The table below collects the calculated mean nearest-neighbour distance, density and minimum direct gap of 7 crystals that contain boron, obtained with revTPSS in VASP.

| crystal | structure | mean nearest-neighbour distance (Å) | density (g/cm³) | minimum direct gap (eV) |
|---|---|---|---|---|
| B2SbAs | P-4m2 | 2.1441 | 5.74 | 0.729 |
| Al2In3BN6 | Cm | 1.8539 | 5.59 | 0.752 |
| LiAgB2Te4 | I-4 | 2.4006 | 5.73 | 1.321 |
| LiAgB2Se4 | I-4 | 2.2081 | 5.14 | 2.106 |
| LiAgB2S4 | I-4 | 2.0777 | 3.57 | 2.525 |
| LiAgB2O4 | I-4 | 1.6817 | 4.86 | 3.301 |
| BN | zinc blende | 1.5672 | 3.48 | 9.202 |

Of the crystals listed, B2SbAs has the highest density, 5.74 g/cm³, and BN the lowest, 3.48 g/cm³. In general, a larger minimum direct gap goes with a lower density, though not in every case. An exception appears with LiAgB2Te4 and Al2In3BN6. Although LiAgB2Te4 has the larger minimum direct gap (1.321 eV against 0.752 eV), its density of 5.73 g/cm³ is higher than the 5.59 g/cm³ of Al2In3BN6.